### Calculated maximum shift of a host atom, outward shift of the neighbours and defect formation energy of point defects in crystals that contain indium

This table contains calculated values of maximum shift of a host atom, outward shift of the neighbours and defect formation energy for 11 point defects in crystals that contain indium. All calculations were done in UPET 0.3.1 using PET-OMat-S+D3(BJ).

\begin{tabular}{lrrrrr}
\hline
crystal & crystal structure & defect & max. shift of a host atom (Å) & mean outward shift of neighbours (Å) & defect formation energy (eV) \\
\hline
AlGaIn2As4 & Pmm2 & Al-on-Ga antisite, cell of 32 atoms & 0.01 & -0.010 & -0.24 \\
GaInSeS & P-6m2 & Ga-on-In antisite, cell of 32 atoms & 0.19 & -0.147 & -0.15 \\
GaInSbAs & Pmm2 & Sb-on-As antisite, cell of 32 atoms & 0.15 & 0.141 & 0.28 \\
AlGa3In3Sb7 & R3m & Ga-on-Sb antisite (site 6 of 7), cell of 42 atoms & 0.20 & -0.157 & 0.97 \\
GaIn3N4 & R3m & N vacancy (site 1 of 4), cell of 31 atoms & 0.09 & -0.086 & 1.10 \\
In2SbP & P3m1 & Sb-on-In antisite (next to 1 P and 3 Sb), cell of 36 atoms & 0.07 & 0.067 & 1.15 \\
Ga3InTe4 & P3m1 & Ga vacancy (site 2 of 3), cell of 31 atoms & 1.27 & -0.531 & 1.82 \\
Al2In3SbAs4 & R3m & As vacancy (site 2 of 4), cell of 29 atoms & 0.45 & -0.367 & 1.96 \\
AlInSe2 & Cm & Se vacancy (site 1 of 6), cell of 35 atoms & 0.59 & 0.410 & 2.59 \\
Ga7InSe8 & P3m1 & Se vacancy (site 1 of 8), cell of 47 atoms & 0.36 & -0.360 & 2.85 \\
Ga6In2Se5S3 & P3m1 & In-on-S antisite (site 2 of 3), cell of 48 atoms & 0.36 & 0.297 & 2.92 \\
\hline
\end{tabular}

For most crystals in the table, a higher defect formation energy corresponds to a larger maximum shift of a host atom. This does not hold for the In-on-S antisite in Ga6In2Se5S3 and the Ga vacancy in Ga3InTe4: the In-on-S antisite in Ga6In2Se5S3 has the higher defect formation energy of the two, 2.92 eV compared with 1.82 eV, while its maximum shift of a host atom of 0.36 Å is smaller than the 1.27 Å of the Ga vacancy in Ga3InTe4. With 2.92 eV, the In-on-S antisite in Ga6In2Se5S3 has the highest defect formation energy in the table, while the Al-on-Ga antisite in AlGaIn2As4 has the lowest, −0.24 eV.

All defects are taken as neutral. Their energies refer to atoms exchanged with the pure elements.